The table below lists the elastic constant C13, elastic constant C33 and elastic constant C11 of 9 crystals that contain germanium, as calculated with PET-MAD-S 1.6 in UPET.

```
crystal	structure	C13 (GPa)	C33 (GPa)	C11 (GPa)
Ti4ZnGeC2	P-6m2	85.60	227.42	266.24
Si2Ge2SnC	P3m1	37.78	190.01	166.96
Si5Ge6Sn	P3m1	36.86	148.48	133.50
SiGe3Sn	R3m	32.04	124.54	109.93
Li2MoGeS6	R-3	42.69	118.12	93.14
Si4GeSn5	R3m	34.60	114.08	88.32
Y3Ge2F	P-4m2	57.46	96.53	95.94
CaGa2GeTe	P6_3mc	25.36	79.21	92.09
CdGeAs2	I-42d	48.32	78.90	91.61
```

In general, a higher elastic constant C33 goes together with a higher elastic constant C11. An exception is Si4GeSn5. Its elastic constant C33 of 114.08 GPa exceeds the 79.21 GPa of CaGa2GeTe, but its elastic constant C11, 88.32 GPa, is lower than that of CaGa2GeTe, 92.09 GPa.